For 10 crystals that contain silver, the bulk modulus, elastic constant C13, formation energy and elastic constant C33 were computed with SevenNet-0 in SevenNet. The table shows them.

```
crystal     structure  bulk modulus (GPa)  C13 (GPa)  formation energy (eV/atom)  C33 (GPa)
InAg2Au        P4/mmm                90.3      80.82                      -0.106        101
LiGa2AgO4        P3m1                90.2      59.67                      -1.421        145
AgAu5Sn6        P-3m1                67.1      60.76                      -0.167         91
AgSbF4           R-3m                63.9      45.33                      -1.811         76
Sc4AgPb         P-6m2                70.0      48.24                      -0.306        110
PrAl2Ag2       P4/nmm                71.9      69.99                      -0.355         84
AgAu2Sn3         R-3c                68.6      60.72                      -0.139         93
Na2Ag2TeSe     P4/nmm                28.7      22.44                      -0.596         46
NiAgSn2         P-3m1                85.0      70.72                      -0.134        100
AlAgSeO           R3m                54.1      13.44                      -1.098         47
```

On the whole, the elastic constant C13 is higher where the formation energy is higher. Not every pair follows the tendency. AgAu2Sn3 has a higher formation energy than PrAl2Ag2 (-0.139 eV/atom against -0.355 eV/atom), yet its elastic constant C13 of 60.72 GPa is lower than the 69.99 GPa of PrAl2Ag2.